# Bulk modulus, elastic constant C44 and Poisson's ratio of crystals of three elements

All of the numbers in the following table come from calculations with MACE-MPA-0, run in MACE. They give the bulk modulus, elastic constant C44 and Poisson's ratio of 11 crystals of three elements.

| crystal | structure | bulk modulus (GPa) | C44 (GPa) | Poisson's ratio |
|---|---|---|---|---|
| HfMoC | P3m1 | 213.17 | 22 | 0.3817 |
| Ca3ZnO4 | P-43m | 73.54 | 33 | 0.3581 |
| Mg2SeS | P-4m2 | 52.48 | 27 | 0.3430 |
| NbRuSi | half-Heusler | 241.99 | 98 | 0.3414 |
| Cu2PtRh | P3m1 | 178.58 | 46 | 0.3385 |
| Sn3SeS2 | P-3m1 | 53.20 | 33 | 0.3323 |
| Na2AgI3 | P-3m1 | 19.58 | 9 | 0.3276 |
| In5AsP4 | I-4m2 | 65.69 | 37 | 0.3197 |
| Sr6GaN5 | P6_3/mcm | 60.21 | 18 | 0.3063 |
| Sr2AlO4 | I4/mmm | 101.05 | 51 | 0.2800 |
| Co2RhRu | P4/mmm | 231.85 | 159 | 0.2728 |

- Reading down the column, we find that the bulk modulus is highest for NbRuSi, at 241.99 GPa, and lowest for Na2AgI3, at 19.58 GPa.
- There is a clear trend between the elastic constant C44 and the bulk modulus. On the whole, the crystals with a higher elastic constant C44 also show a higher bulk modulus.
- An exception can be found in In5AsP4 and HfMoC. With 37 GPa, In5AsP4 has a higher elastic constant C44 than HfMoC with 22 GPa, yet its bulk modulus (65.69 GPa) is lower than the bulk modulus of HfMoC (213.17 GPa).